Using r2SCAN in Quantum ESPRESSO 7.5, I worked out the Fermi velocities for 10 crystals that contain nickel, and these calculated values make up the table below. All structures had first been relaxed with PBEsol, and these relaxed structures were then used for the calculations. The mean atomic mass in the table is not a calculated result, as it follows directly from the chemical formula.

\begin{tabular}{lrr}
\hline
crystal & mean atomic mass (u) & mean Fermi velocity (×10⁵ m/s) \\
\hline
Ni3Si (Cu3Au type) & 51.04 & 1.7 \\
Ti2Ni (antifluorite) & 51.48 & 2.1 \\
NiCu (CsCl type) & 61.12 & 2.3 \\
NiCu (P4/mmm) & 61.12 & 3.4 \\
Ni2Pd (CdI2 type) & 74.60 & 2.9 \\
NiRu3 (Pmmm) & 90.48 & 3.9 \\
Mn2NiPt (P4/mmm) & 90.91 & 7.7 \\
MnFeNiPt (P4mm) & 91.14 & 4.6 \\
FeNi2Pt (Pmm2) & 92.08 & 3.1 \\
HfNbNi2 (P4/mmm) & 97.20 & 3.6 \\
\hline
\end{tabular}

There is a general tendency for the Fermi velocity to be higher where the mean atomic mass is higher. One exception concerns FeNi2Pt and NiRu3. The mean atomic mass is higher for FeNi2Pt (92.08 u) than for NiRu3 (90.48 u), while the Fermi velocity of FeNi2Pt, at 3.1 ×10⁵ m/s, is lower than that of NiRu3, at 3.9 ×10⁵ m/s. Another case that does not fit is HfNbNi2 against Mn2NiPt. Although HfNbNi2 has the higher mean atomic mass, at 97.20 u rather than 90.91 u, its Fermi velocity of 3.6 ×10⁵ m/s is lower than the 7.7 ×10⁵ m/s calculated for Mn2NiPt. Averaged over the 3 crystals that contain platinum, the Fermi velocity is 5.1 ×10⁵ m/s, compared with 2.8 ×10⁵ m/s for the rest.